# Single layers compared by minimum direct gap, ionisation energy and electron affinity

We use GPAW 26.7.0 to calculate, with HSE06@PBE, the minimum direct gap, ionisation energy and electron affinity of 13 single layers. The table collects the results. PBEsol supplies the relaxed structures on which these calculations rest.

```
crystal     minimum direct gap (eV)  ionisation energy (eV)  electron affinity (eV)
In2Cd2O5                      2.054                    8.88                     6.8
SnO2                          4.897                    9.70                     5.3
Zr3HfSe6S2                    1.258                    6.06                     4.8
Hf4SeS7                       1.899                    6.69                     4.8
Hf2SeS3                       1.722                    6.41                     4.8
ZrPtSe4                       1.317                    5.30                     4.6
Pt2Se3S                       2.231                    6.24                     4.2
SrBi2Te4                      1.994                    5.88                     4.1
ZnSiBr6                       3.618                    7.58                     4.0
ZnI2                          3.258                    6.56                     3.7
WMoTeSe3                      1.889                    5.12                     3.2
W3MoTe8                       1.630                    4.81                     3.2
Na2SnH6S6                     3.838                    6.45                     2.6
```

We find the largest minimum direct gap for SnO2, at 4.897 eV, and the smallest minimum direct gap for Zr3HfSe6S2, at 1.258 eV. On the whole, the crystals with the higher ionisation energy also have the larger minimum direct gap. In2Cd2O5 and Na2SnH6S6 break the tendency. The ionisation energy is higher for In2Cd2O5 (8.88 eV, against 6.45 eV), while the minimum direct gap is smaller for In2Cd2O5 (2.054 eV, against 3.838 eV). Another exception appears when we compare Zr3HfSe6S2 with WMoTeSe3. Although Zr3HfSe6S2 shows the higher ionisation energy (6.06 eV against 5.12 eV for WMoTeSe3), its minimum direct gap is smaller, with 1.258 eV against 1.889 eV. The ionisation energy hardly separates Hf2SeS3 (6.41 eV) from Na2SnH6S6 (6.45 eV), but the minimum direct gap does, with 1.722 eV against 3.838 eV.